In this section we turn to 8 crystals of space group R-3m, whose bulk modulus, elastic constant C11 and formation energy were calculated with PBE using the unnamed plane-wave code and are set out in the table below.

```
crystal     bulk modulus (GPa)  C11 (GPa)  formation energy (eV/atom)
InAg3O2                     42         46                     −0.2039
GeSn                        42         68                      0.1042
Ga6As                       43         80                      0.0078
Li2MgZnAg4                  59         99                     −0.2148
LiInAg6O4                   61         68                     −0.3408
LiAg3O2                     66         72                     −0.5290
SrCaO2                      93        173                     −2.8081
Sc3In2N5                   183        367                     −0.9702
```

The bulk modulus broadly moves against the formation energy, so that crystals whose formation energy is higher tend to have a bulk modulus that is lower. Compare Ga6As and InAg3O2. Although the formation energy of Ga6As is higher (0.0078 eV/atom against −0.2039 eV/atom), its bulk modulus (43 GPa) is higher than the 42 GPa of InAg3O2.